### Calculated band gap, effective hole mass and effective electron mass of crystals that contain rubidium

Below are 6 crystals that contain rubidium. Their band gap, effective hole mass and effective electron mass come from r2SCAN calculations run in GPAW.

| crystal | structure | band gap (eV) | hole mass (mₑ) | electron mass (mₑ) |
|---|---|---|---|---|
| RbAgCl2 | P-3m1 | 3.09 | 1.7 | 0.4 |
| RbPbCl3 | cubic perovskite | 2.38 | 0.2 | 0.3 |
| Rb2CaH4 | I4/mmm | 3.78 | 1.7 | 0.8 |
| Rb2KInF6 | Fm-3m | 6.24 | 2.2 | 0.6 |
| Rb3Sb | Fm-3m | 1.05 | 1.0 | 0.2 |
| Rb3SiH7 | P4/mbm | 3.24 | 1.1 | 0.7 |

- No crystal here has a band gap above that of Rb2KInF6, which is 6.24 eV, and none has one below that of Rb3Sb, which is 1.05 eV.
- Sorting by effective hole mass roughly sorts by band gap as well, in the same direction.
- One case against the tendency: RbAgCl2 has an effective hole mass of 1.7 mₑ and Rb3SiH7 one of 1.1 mₑ, but the band gap of RbAgCl2 (3.09 eV) is smaller than that of Rb3SiH7 (3.24 eV).